# Minimum direct gaps of crystals that contain arsenic

The minimum direct gaps given below for 14 crystals that contain arsenic come from calculations with LDA in CP2K 2026.2. Before the calculations, the structures were relaxed with a different method, PBE. The mean atomic mass listed in the table is taken from the formula rather than from the calculations.

```
crystal        structure  mean atomic mass (u)  minimum direct gap (eV)
AlIn2AsP2           P3m1                  65.6                     0.25
K2NaAlAs2           Ibam                  46.3                     1.12
AlGa2BAs4             Pm                  59.6                     0.51
Zr2As3PS12            Pm                  45.7                     0.98
Al3InAs4             R3m                  61.9                     0.63
Ga2AsP            Pmc2_1                  61.3                     0.57
Al3Ga2As3P2           Cm                  50.7                     1.35
GaAlAs2               C2                  61.6                     0.73
Al2Ga3As5           Imm2                  63.8                     0.53
KAs4BrO6          P6/mmm                  42.9                     2.80
AlGa2As3            P3m1                  65.2                     0.29
BAs          zinc blende                  42.9                     3.32
Al3Ga3AsP5          Pmm2                  43.3                     1.40
Ga5As3P2             R3m                  63.5                     0.33
```

The minimum direct gap and the mean atomic mass broadly move in opposite directions: a larger minimum direct gap usually comes with a lower mean atomic mass. Al3InAs4 and AlGa2BAs4 go against this tendency: with a minimum direct gap of 0.63 eV, Al3InAs4 exceeds AlGa2BAs4 (0.51 eV) in this respect, yet its mean atomic mass, 61.9 u, is higher than that of AlGa2BAs4, 59.6 u.